Calculated minimum direct gaps for crystals that contain titanium

We calculated the minimum direct gaps of 16 crystals that contain titanium with PBE0, using VASP 6.6.1. The results are summarized in the table. The crystal structures had been relaxed with PBE before these calculations. Unlike the other columns, the mean atomic mass is taken from the formula, not calculated.

```
crystal            structure  minimum direct gap (eV)  mean atomic mass (u)
TiSi2O6                   C2                    6.734                  22.2
TiSiO4                 P-3m1                    5.504                  23.3
Mg2Ti3O8              P6_3mc                    5.101                  24.6
BaSrTi2O6                 Pm                    4.872                  41.7
Ba3Ti2SnO9              Amm2                    4.761                  51.4
TiO2                P4_2/nmc                    4.749                  26.6
HfTiO4                 I-4m2                    4.646                  48.4
Zr2TiSiO8               Cmm2                    4.494                  32.2
TiGe3O8                 C2/m                    4.471                  32.8
BaSrTi2O6             P4/mmm                    4.154                  41.7
RbLaTi2O6             P4/mmm                    4.104                  41.6
TiO2                  rutile                    4.076                  26.6
TiSnPb2O6               I4mm                    4.010                  67.7
BaTiO3      cubic perovskite                    3.873                  46.6
PbTiO3      cubic perovskite                    3.487                  60.6
Sr2TiPbO6             P4/mmm                    2.686                  52.6
```

Of all entries, Sr2TiPbO6 shows the smallest minimum direct gap, 2.686 eV, while TiSi2O6 shows the largest, 6.734 eV. Crystals with a larger minimum direct gap tend to have a lower mean atomic mass. For Ba3Ti2SnO9 and TiO2 (rutile), the relation is reversed. The minimum direct gap of Ba3Ti2SnO9 is larger (4.761 eV against 4.076 eV), but its mean atomic mass is higher (51.4 u against 26.6 u). HfTiO4 and RbLaTi2O6 also run against the tendency: HfTiO4 has the larger minimum direct gap (4.646 eV against 4.104 eV), yet its mean atomic mass is higher (48.4 u against 41.6 u). The mean minimum direct gap is 5.577 eV among the 3 crystals that contain silicon and 4.230 eV among those that do not. A similar minimum direct gap does not mean a similar mean atomic mass. For Ba3Ti2SnO9 and TiO2 (P4_2/nmc), the minimum direct gap is 4.761 eV and 4.749 eV, while the mean atomic mass is 51.4 u and 26.6 u.